# Survey of point defects in crystals that contain titanium: change in volume per atom and distance to the site's neighbours

Each of the 7 point defects in crystals that contain titanium in the table has its change in volume per atom and distance to the site's neighbours from a calculation with PET-OMat-S, run in UPET 0.3.1.

<table>
<tr><th>crystal</th><th>crystal structure</th><th>defect</th><th>change in volume (%)</th><th>mean distance to neighbours (Å)</th></tr>
<tr><td>SrLiTiH6</td><td>F-43m</td><td>Cd-doped, cell of 36 atoms</td><td>2.10</td><td>1.9757</td></tr>
<tr><td>TiFe6Ge6</td><td>P6/mmm</td><td>5.56% Si</td><td>−0.68</td><td>2.5728</td></tr>
<tr><td>Zr3Ti3C2N4</td><td>Pmm2</td><td>8.33% Hf</td><td>−0.17</td><td>2.2160</td></tr>
<tr><td>Hf4TiN5</td><td>R-3m</td><td>20% C</td><td>1.44</td><td>2.2175</td></tr>
<tr><td>Ti</td><td>P6/mmm</td><td>11.1% Sc</td><td>3.24</td><td>2.9381</td></tr>
<tr><td>Ti3Cu</td><td>Cu3Au type</td><td>W-doped, cell of 32 atoms</td><td>−0.32</td><td>2.7855</td></tr>
<tr><td>TiAlCo4</td><td>F-43m</td><td>In-doped, cell of 24 atoms</td><td>1.88</td><td>2.8370</td></tr>
</table>

Of all entries, Ti with 11.1% Sc shows the largest change in volume per atom and TiFe6Ge6 with 5.56% Si the smallest change in volume per atom. In this table, the distance to the site's neighbours and the change in volume per atom show no clear relation. The distance to the site's neighbours hardly separates Zr3Ti3C2N4 with 8.33% Hf from Hf4TiN5 with 20% C (2.2160 Å against 2.2175 Å). Their changes in volume per atom, −0.17 % and 1.44 %, differ clearly.